The table below lists elastic constant C12 and shear modulus for 15 crystals that contain aluminium. All values were calculated with PET-MAD-S 1.6 in UPET.

| crystal | structure | C12 (GPa) | shear modulus (GPa) |
|---|---|---|---|
| Al3CuIrMo3 | P3m1 | 112 | 73.1 |
| AlRh7 | Fm-3m | 172 | 134.3 |
| Al2InN3 | I4/mmm | 69 | 146.9 |
| AlCd2AgSe4 | I-42m | 44 | 16.5 |
| Al3Ga2InP6 | P31m | 53 | 44.9 |
| AlN | rock salt | 151 | 202.0 |
| AlGaSbAs | R3m | 37 | 33.9 |
| TiTaAlRu | P4mm | 101 | 60.5 |
| AlCu | NiAs type | 73 | 53.4 |
| Al2GaBN4 | I-42m | 156 | 150.7 |
| Ta2AlC | R-3m | 89 | 102.7 |
| AlCuTe2 | R-3m | 43 | 21.4 |
| AlCu3 | Cu3Au type | 110 | 62.5 |
| TiAlN2 | R3m | 118 | 103.0 |
| AlBSbP | P3m1 | 50 | 55.7 |

The shear modulus ranges from 16.5 GPa for AlCd2AgSe4 to 202.0 GPa for AlN. Crystals with a higher shear modulus mostly have a higher elastic constant C12 as well. It is a tendency, not a strict rule. Against this, Al2InN3 has a higher shear modulus than Al3CuIrMo3 (146.9 GPa against 73.1 GPa). Its elastic constant C12, 69 GPa, is lower than that of Al3CuIrMo3, 112 GPa.